This entry collects volume per atom and formation energy of 8 crystals of space group Pmmn, each obtained with PBE in VASP.

```
crystal,volume per atom (Å³),formation energy (eV/atom)
OsB2,9.27,-0.20
HfVN2,10.17,-1.32
HfTaN2,11.17,-1.39
HfNbN2,11.18,-1.43
Cr2Fe6P3,11.23,-0.36
AuPd3Pt,15.85,-0.04
LaCr2P2,17.75,-0.63
K6NiBi3Sb2,40.14,-0.32
```

- K6NiBi3Sb2 has the largest volume per atom in the table (40.14 Å³), and OsB2 has the smallest volume per atom (9.27 Å³).
- Knowing the formation energy of a crystal here says little about its volume per atom.
- Going down the group in HfVN2 10.17 Å³, HfNbN2 11.18 Å³, HfTaN2 11.17 Å³, the volume per atom changes direction along the way.